The table lists band gap and ionisation energy for 8 sheets that contain antimony, all calculated with PBE+D3 in Quantum ESPRESSO 7.5. Relaxation of the structures had been done with PBE+D3(BJ), ahead of the calculations listed here.

| crystal | form | band gap (eV) | ionisation energy (eV) |
|---|---|---|---|
| Sb2TeSe2 | 3 layers | 0.341 | 5.003 |
| BiSbTe2Se | 2 layers | 0.433 | 4.879 |
| Sb2S3 | 2 layers | 0.487 | 5.607 |
| BiSbTe3 | single layer | 0.834 | 5.044 |
| BiSbTeSe2 | single layer | 0.901 | 5.578 |
| Bi3SbTe6 | single layer | 0.936 | 5.217 |
| BiSbI6 | single layer | 2.308 | 6.202 |
| SbBr3 | 2 layers | 2.365 | 6.591 |

The largest band gap was found for SbBr3, at 2.365 eV. The smallest band gap was that of Sb2TeSe2, at 0.341 eV. On the whole, a larger band gap went with a higher ionisation energy in this table. Against this tendency, Bi3SbTe6 had a larger band gap than Sb2S3 (0.936 eV and 0.487 eV) but a lower ionisation energy (5.217 eV and 5.607 eV). Crystals that contain tellurium, 5 in all, averaged 0.689 eV in band gap, against 1.720 eV for the remaining ones.